## Crystals that contain palladium and their densities of states near the Fermi level

Below you'll find densities of states near the Fermi level for 8 crystals that contain palladium. These are calculated values. I used VASP 6.6.1 with optB86b-vdW. I didn't relax the structures with the method used here. They had been relaxed with PBEsol beforehand. The mean atomic mass is not a result of the runs. It comes from the formula.

| crystal | DOS within 0.2 eV of the Fermi level (states/eV per atom) | mean atomic mass (u) |
|---|---|---|
| PdPtSi2 (Pmc2_1) | 0.24 | 89.42 |
| Ni2Pd2Si3Ge (Pm) | 0.30 | 60.89 |
| NiPd2RuGe4 (Pm) | 0.31 | 82.89 |
| CoNi2PdGe4 (Pm) | 0.31 | 71.66 |
| Au3Pd3Sn2 (P-6m2) | 0.49 | 143.45 |
| NiPd2IrGe2 (P-6m2) | 0.50 | 101.50 |
| LaPd2Si (R-3m) | 0.52 | 94.96 |
| NiAuPd2Ge2 (P-6m2) | 0.53 | 102.29 |

Of all these crystals, NiAuPd2Ge2 has the highest density of states near the Fermi level and PdPtSi2 the lowest. The values are 0.53 states/eV per atom and 0.24 states/eV per atom. Crystals with a higher density of states near the Fermi level mostly have a higher mean atomic mass as well. It's a tendency, not a rule.

Compare CoNi2PdGe4 with PdPtSi2. CoNi2PdGe4 has a higher density of states near the Fermi level (0.31 states/eV per atom against 0.24 states/eV per atom). Its mean atomic mass, though, is lower: 71.66 u against 89.42 u. LaPd2Si does not follow the tendency either, compared with Au3Pd3Sn2. Its density of states near the Fermi level is higher, at 0.52 states/eV per atom against 0.49 states/eV per atom. Its mean atomic mass is lower, though, at 94.96 u against 143.45 u.